### Calculated band gaps of crystals that contain aluminium

Here we give the band gaps of 10 crystals that contain aluminium. The values come from PBEsol+D3 calculations in GPAW 26.7.0. The atomic positions and cells had been relaxed with r2SCAN before these runs. Unlike the other columns, the mean atomic mass follows directly from the formula.

| crystal | band gap (eV) | mean atomic mass (u) |
|---|---|---|
| GaAlN2 (Cm) | 3.0 | 31 |
| Al3InP4 (P-4m2) | 1.4 | 40 |
| Al3InP4 (Amm2) | 1.3 | 40 |
| Al3Cu2 (P-3m1) | 0.0 | 42 |
| Al2GaAs3 (P3m1) | 1.1 | 58 |
| AlBSbAs (Pm) | 0.0 | 59 |
| Al3InAs4 (Amm2) | 1.1 | 62 |
| Ga3AlAs4 (Cm) | 0.6 | 67 |
| AlIn7Sb2As6 (Pm) | 0.0 | 95 |
| AlIn4Sb5 (Cm) | 0.0 | 110 |

In most cases, a crystal with a higher mean atomic mass has a smaller band gap. This is a tendency, not a law. Compare Al3InAs4 and Al3Cu2: mean atomic mass 62 u and 42 u, band gap 1.1 eV and 0.0 eV. Here the crystal with the higher mean atomic mass has the larger band gap, against the trend. The same happens with Ga3AlAs4 and AlBSbAs. Here Ga3AlAs4 has the higher mean atomic mass (67 u, while AlBSbAs has 59 u). Still, Ga3AlAs4 has the larger band gap: 0.6 eV against 0.0 eV. The mean band gap is 0.0 eV for the 3 crystals that contain antimony, and 1.2 eV for the rest.